Crystals that contain copper: Young's modulus, volume per atom, transverse speed of sound and longitudinal speed of sound

Listed here are 10 crystals that contain copper together with their Young's modulus, volume per atom, transverse speed of sound and longitudinal speed of sound, each value having been calculated at the MACE-MPA-0 level in MACE.

| crystal | structure | Young's modulus (GPa) | volume per atom (Å³) | transverse speed of sound (km/s) | longitudinal speed of sound (km/s) |
|---|---|---|---|---|---|
| Ni3Cu2Ag3Sn4 | P2/m | 48 | 17.8 | 1.4 | 3.24 |
| YZn2Cu | Heusler | 36 | 17.7 | 1.4 | 3.71 |
| YNiCu | Imma | 88 | 16.2 | 2.1 | 4.39 |
| AlCu2Au | Pmmm | 91 | 14.1 | 1.8 | 4.03 |
| Sc2GaIn3Cu6O12 | P-31m | 109 | 13.5 | 2.7 | 5.72 |
| CoNiCuSn | P2_1/m | 134 | 13.3 | 2.3 | 4.76 |
| V7Cu | I4/mmm | 126 | 13.1 | 2.6 | 5.74 |
| TaCu5 | R-3c | 114 | 13.1 | 2.0 | 4.48 |
| Mg2Zn2CdCuO6 | Cm | 88 | 12.9 | 2.6 | 5.70 |
| Cu2Ru | Immm | 156 | 12.7 | 2.4 | 5.21 |

The volume per atom is largest for Ni3Cu2Ag3Sn4, with 17.8 Å³, and smallest for Cu2Ru, with 12.7 Å³. As a rule, those crystals whose volume per atom is larger have a longitudinal speed of sound that is lower. An exception is Sc2GaIn3Cu6O12 compared with TaCu5. Its volume per atom is larger: 13.5 Å³ versus 13.1 Å³. Its longitudinal speed of sound is higher: 5.72 km/s versus 4.48 km/s. Those 3 crystals in the table that contain nickel average 15.8 Å³ in volume per atom, while the others average 13.9 Å³.